Survey of refractive index, static permittivity and density in crystals that contain calcium

Calculations with r2SCAN+D3(BJ)-ATM in the unnamed plane-wave code gave the refractive index, static permittivity and density of the 9 crystals that contain calcium shown below.

```
crystal            long-wavelength refractive index  static relative permittivity  density (g/cm³)
Ca2AsH3O6 (P-62m)                               1.9                            30             3.28
CaTiO3 (R-3)                                    2.1                            18             3.76
SrCaTi2O6 (R3)                                  2.1                            17             4.24
SrCa2As2 (P-3m1)                                2.5                            13             3.50
Ca2PH3O6 (P-62m)                                1.7                            12             2.83
CaSe (rock salt)                                2.3                            11             3.84
CaCO3 (R-3c)                                    1.6                             9             2.73
CaC2 (C2/m)                                     1.9                             9             2.22
CaCl2 (R-3m)                                    1.6                             5             2.24
```

No crystal in the table exceeds the density of SrCaTi2O6, which is 4.24 g/cm³. None falls below that of CaC2, which is 2.22 g/cm³. The density and the refractive index broadly increase together across the table. Compare SrCaTi2O6 and SrCa2As2. The density is higher for SrCaTi2O6 (4.24 g/cm³) than for SrCa2As2 (3.50 g/cm³), while the refractive index is lower for SrCaTi2O6 (2.1) than for SrCa2As2 (2.5).